For 13 crystals that contain gallium we collect here the density and volume per atom, obtained from calculations with r2SCAN+D3(BJ) in the unnamed plane-wave code. The mean atomic mass is included for reference. It comes from the formula, not from the calculations.

```
crystal        structure  mean atomic mass (u)  density (g/cm³)  volume per atom (Å³)
Ga2CdTe4             I-4                 108.9             5.65                  32.0
GaTlTeSe           P-6m2                 120.2             6.48                  30.8
Ga2In2Sb3As           Cm                 101.2             5.64                  29.8
Ga6In6Sb9As2P         P1                  99.3             5.59                  29.5
GaInSbAs              Cm                  95.3             5.61                  28.2
Ga2Tl2Se3S          P3m1                 102.1             6.28                  27.0
AlGaCu2Te4           I-4                  91.8             5.67                  26.9
Ga2Se5              C2/m                  76.3             5.09                  24.9
AlGaAsP               Cm                  50.7             3.95                  21.3
CaGaC             P4/nmm                  40.6             3.91                  17.2
AlGa2N3           Cmc2_1                  34.7             5.27                  10.9
YGa3O6                R3                  39.4             6.21                  10.5
Al3GaIn4O12           R3                  40.1             6.47                  10.3
```

The volume per atom and the mean atomic mass broadly go together: where the volume per atom is larger, the mean atomic mass is usually higher as well. A counterexample is provided by Ga6In6Sb9As2P and Ga2Tl2Se3S. With a volume per atom of 29.5 Å³, Ga6In6Sb9As2P lies above Ga2Tl2Se3S at 27.0 Å³, but its mean atomic mass, at 99.3 u, is lower than the 102.1 u found for Ga2Tl2Se3S. For the 3 crystals that contain tellurium, the volume per atom averages 29.9 Å³. The other crystals in the table average 21.0 Å³. Of the crystals in the table, Ga2CdTe4 has the largest volume per atom, at 32.0 Å³, and Al3GaIn4O12 the smallest, at 10.3 Å³.